Computed density and volume per atom of crystals that contain boron

We calculated the density and volume per atom of 13 crystals that contain boron. The method was LDA, and the program was VASP 6.6.1. The results fill the table below. One column needs no calculation. The mean atomic mass comes straight from the formula.

| crystal | structure | density (g/cm³) | mean atomic mass (u) | volume per atom (Å³) |
|---|---|---|---|---|
| FeCo2NiB4 | Pm | 7.7 | 34 | 7.44 |
| TiB | Cmcm | 4.8 | 29 | 10.16 |
| MnAu3B2C2 | P-6m2 | 12.5 | 86 | 11.52 |
| Al2BN3 | Cmc2_1 | 3.4 | 18 | 8.57 |
| InB5PN5 | P3m1 | 3.6 | 22 | 10.27 |
| BAs | P6_3/mmc | 4.0 | 43 | 17.74 |
| B2SbP | R3m | 5.0 | 44 | 14.44 |
| In7BAs2P6 | Pm | 5.1 | 72 | 23.53 |
| BSb | P6_3/mmc | 5.0 | 66 | 22.21 |
| Fe2MoB4 | Immm | 7.5 | 36 | 7.96 |
| MoB | Cmcm | 8.8 | 53 | 10.04 |
| AlB2Sb3 | P3m1 | 5.5 | 69 | 20.86 |
| BN | R3m | 2.4 | 12 | 8.59 |

At the top for density stands MnAu3B2C2, with 12.5 g/cm³. At the bottom stands BN, with 2.4 g/cm³. In most cases, the crystal with the higher mean atomic mass also has the higher density. BSb and FeCo2NiB4 go against the trend. The mean atomic mass is 66 u for BSb and 34 u for FeCo2NiB4. But the density is 5.0 g/cm³ for BSb and 7.7 g/cm³ for FeCo2NiB4, so it is lower for BSb. Why is BSb less dense than FeCo2NiB4, when its atoms are heavier? They take up more room: 22.21 Å³ per atom against 7.44 Å³. That extra room more than makes up for the extra mass. Split the table in two. The 3 crystals that contain nitrogen average 3.1 g/cm³ in density, the rest 6.6 g/cm³.